Films with (111) faces: density of states near the Fermi level and work function

For 6 films with (111) faces, the table gives the density of states near the Fermi level and work function as calculated with r2SCAN in the unnamed code.

\begin{tabular}{lrrrr}
\hline
crystal & crystal structure & film & DOS within 0.2 eV of the Fermi level (states/eV per atom) & work function (eV) \\
\hline
Nb2Mo9(111) & – & 10 Å, Nb at the surface & 0.9 & 3.56 \\
TiH2(111) & fluorite & 12.8 Å & 0.6 & 4.07 \\
W(111) & bcc & 6.4 Å & 0.8 & 4.09 \\
Sn(111) & fcc & 5.6 Å & 0.3 & 4.15 \\
Ag(111) & – & 12 Å, Ag at the surface & 0.3 & 4.51 \\
Pd(111) & fcc & 15.9 Å & 2.1 & 5.22 \\
\hline
\end{tabular}

For work function, the values run between 3.56 eV for Nb2Mo9(111) and 5.22 eV for Pd(111). The density of states near the Fermi level does not follow the work function in any clear way here.